Calculations with r2SCAN in the unnamed plane-wave code gave the maximum gap near the Fermi level, distance to the site's neighbours and change in volume per atom shown below for 9 point defects in crystals that contain gallium.

| crystal | crystal structure | defect | max. gap near the Fermi level (eV) | mean distance to neighbours (Å) | change in volume (%) |
|---|---|---|---|---|---|
| GaAgO2 | Pna2_1 | Pb-doped, cell of 32 atoms | 1.09 | 2.1577 | 3.14 |
| TaGaO4 | P2/c | 12.5% S | 2.22 | 2.4028 | 10.84 |
| GaN | wurtzite | 12.5% Cl | 0.93 | 2.4748 | 10.75 |
| Al4Ga3P7 | R3m | Cd-doped, cell of 42 atoms | 1.54 | 2.5194 | 0.98 |
| Y2ScGaN4 | R3m | Ba-doped, cell of 32 atoms | 1.14 | 2.6048 | 5.02 |
| GaSb | zinc blende | Ag-doped, cell of 32 atoms | 0.28 | 2.6664 | 0.10 |
| GaAs | wurtzite | Cl-doped, cell of 48 atoms | 0.82 | 2.7072 | 1.52 |
| GaAlSb2 | R3m | Ti-doped, cell of 28 atoms | 0.38 | 2.7173 | 0.76 |
| GaCuTeSe | I2_12_12_1 | Br-doped, cell of 32 atoms | 0.44 | 2.7182 | 2.16 |

Crystals with a larger maximum gap near the Fermi level mostly have a smaller distance to the site's neighbours. Compare Cd-doped Al4Ga3P7 and Pb-doped GaAgO2. The maximum gap near the Fermi level is 1.54 eV for Cd-doped Al4Ga3P7 and 1.09 eV for Pb-doped GaAgO2, and the distance to the site's neighbours is 2.5194 Å for Cd-doped Al4Ga3P7 and 2.1577 Å for Pb-doped GaAgO2. The crystal with the larger maximum gap near the Fermi level thus has the larger distance to the site's neighbours, against the tendency. Another deviation occurs between Ba-doped Y2ScGaN4 and GaN with 12.5% Cl. The maximum gap near the Fermi level is larger for Ba-doped Y2ScGaN4 (1.14 eV) than for GaN with 12.5% Cl (0.93 eV), whereas the distance to the site's neighbours is larger for Ba-doped Y2ScGaN4 (2.6048 Å) than for GaN with 12.5% Cl (2.4748 Å). The maximum gap near the Fermi level ranges from 0.28 eV for Ag-doped GaSb to 2.22 eV for TaGaO4 with 12.5% S.